Crystals of space group Amm2: volume per atom, density and minimum direct gap

The volume per atom, density and minimum direct gap given here for 16 crystals of space group Amm2 are computed values. They come from PBEsol calculations carried out with GPAW 26.7.0. The mean atomic mass is given for reference. It is obtained from the formula, not from the calculations.

```
crystal      mean atomic mass (u)  volume per atom (Å³)  density (g/cm³)  minimum direct gap (eV)
NaLi2S3                      22.2                  18.5             1.99                    1.495
Mg2SeSO8                     24.0                  11.7             3.41                    3.713
SiSn                         73.4                  26.8             4.55                    0.270
Al2Ga2SbAs3                  67.5                  24.4             4.59                    0.338
Ga3AlAs4                     67.0                  23.0             4.83                    0.627
In4AsP3                      78.4                  25.9             5.02                    0.300
KLaTi2O6                     37.0                  11.8             5.19                    2.072
NbTlF8                       44.9                  13.8             5.42                    2.336
KLaZr2O6                     45.6                  13.9             5.44                    3.429
RbNbO3                       45.3                  13.5             5.58                    3.138
BaTi2SnO6                    44.8                  12.7             5.88                    1.909
Ba3SnO4                      74.3                  19.9             6.20                    2.263
TaTlF8                       53.7                  13.7             6.49                    2.165
HfTiSn2O6                    56.0                  13.4             6.93                    1.919
SnPbO3                       74.8                  13.7             9.06                    2.355
Hf3TiO8                      59.3                  10.6             9.25                    2.840
```

There is an inverse tendency between minimum direct gap and volume per atom. Crystals with a larger minimum direct gap mostly show a smaller volume per atom. An example against the trend is KLaZr2O6. Its minimum direct gap of 3.429 eV exceeds the 2.072 eV of KLaTi2O6. Its volume per atom of 13.9 Å³ is nonetheless larger than that of KLaTi2O6, which is 11.8 Å³.